Crystals that contain germanium and their density, minimum direct gap and mean nearest-neighbour distance

Here we have 6 crystals that contain germanium, and for each one the table lists the density, minimum direct gap and mean nearest-neighbour distance, which we calculated with PBE in Quantum ESPRESSO 7.5.

| crystal | structure | density (g/cm³) | minimum direct gap (eV) | mean nearest-neighbour distance (Å) |
|---|---|---|---|---|
| HfSiGeN4 | Cm | 6.982 | 1.599 | 1.849 |
| GeSn5N8 | Pm | 5.662 | 0.159 | 2.002 |
| Ge2SiN4 | I-42d | 4.957 | 2.451 | 1.785 |
| ZrTiGe2O6 | Pmm2 | 4.551 | 2.254 | 1.955 |
| Si4GeC5 | Cm | 3.758 | 2.024 | 1.901 |
| Mg2Ge | antifluorite | 3.045 | 0.949 | 2.780 |

Among these crystals, Mg2Ge has the largest mean nearest-neighbour distance, 2.780 Å, while Ge2SiN4 has the smallest, 1.785 Å. There's a tendency here in the other direction. Where the mean nearest-neighbour distance is larger, the minimum direct gap is usually smaller. Against the trend, ZrTiGe2O6 has a larger mean nearest-neighbour distance than HfSiGeN4, 1.955 Å against 1.849 Å, and a minimum direct gap that is larger, 2.254 eV against 1.599 eV.